**The band gaps of crystals of space group I-4m2**

For 7 crystals of space group I-4m2, the table gives the band gaps. The values come from calculations with PBE, carried out in Elk. Before these calculations, the structures were relaxed with PBEsol. The mean atomic mass in the table comes from the chemical formula, not from the calculations.

```
crystal    mean atomic mass (u)  band gap (eV)
Ga3Sb2As                  87.94          0.000
ZnHg2Te3                 141.56          0.000
Ga3As2P                   65.00          0.899
Si2PbC3                   49.90          1.134
Ca4SbBr2N                 56.99          1.399
Al3As2P                   43.63          1.460
HfGeO4                    52.52          3.069
```

The band gap and the mean atomic mass broadly run in opposite directions. The tendency does not hold for Ca4SbBr2N and Si2PbC3. Although the band gap is larger for Ca4SbBr2N, at 1.399 eV compared with 1.134 eV, its mean atomic mass of 56.99 u is higher than the 49.90 u of Si2PbC3. The band gaps from PBE tend to be smaller than those found by measurement.